Calculated band gap and lattice parameter c for crystals of space group Cmmm that contain bromine

PBE+D3(BJ) calculations in VASP 6.6.1 gave the band gap and lattice parameter c listed here for 7 crystals of space group Cmmm that contain bromine. The mean atomic mass column is derived from the formula, not computed.

<table>
<tr><th>crystal</th><th>band gap (eV)</th><th>mean atomic mass (u)</th><th>c (Å)</th></tr>
<tr><td>HfBr2F2</td><td>2.42</td><td>75.3</td><td>4.13</td></tr>
<tr><td>LiInBr4</td><td>1.51</td><td>73.6</td><td>4.01</td></tr>
<tr><td>LiGaBr4</td><td>1.12</td><td>66.0</td><td>3.83</td></tr>
<tr><td>LiScBr4</td><td>2.07</td><td>61.9</td><td>3.89</td></tr>
<tr><td>NaAlBr4</td><td>2.18</td><td>61.6</td><td>3.85</td></tr>
<tr><td>LiAlBr4</td><td>2.39</td><td>58.9</td><td>3.75</td></tr>
<tr><td>TiH2Br2</td><td>0.38</td><td>41.9</td><td>3.70</td></tr>
</table>

- On the whole, the mean atomic mass is higher where the lattice parameter c is larger.
- LiScBr4 goes against this: its lattice parameter c is larger than that of LiGaBr4 (3.89 Å against 3.83 Å), yet its mean atomic mass is lower (61.9 u against 66.0 u).
- With one element replaced by the next in its group, the lattice parameter c goes up each time: LiAlBr4 3.75 Å, LiGaBr4 3.83 Å, LiInBr4 4.01 Å.
- The lattice parameter c ranges from 3.70 Å for TiH2Br2 to 4.13 Å for HfBr2F2.

Measured band gaps are usually larger than those calculated with PBE+D3(BJ).